For 7 crystals that contain fluorine, we worked out the density, volume per atom and net spin moment per atom. The method was revPBE, and the program was SIESTA. The table shows the values.

```
crystal   structure  density (g/cm³)  volume per atom (Å³)  net moment per atom (μB)
FeSnF4         Cmmm              4.2                  16.5                     0.667
CuSnF6          R-3              4.2                  14.6                     0.125
MnFeF4         Cmmm              3.8                  13.5                     0.167
Cr2F5          C2/c              3.5                  13.4                     1.000
FeCoF4         Cmmm              4.2                  12.7                     0.228
FeNiF4         Cmmm              4.2                  12.5                     0.396
HfMoN2F2      P-4m2              8.3                  11.4                     0.333
```

In this table, the net spin moment per atom and the density do not seem to be related. Cr2F5 has the largest net spin moment per atom in the table, at 1.000 μB. CuSnF6 has the smallest net spin moment per atom, at 0.125 μB.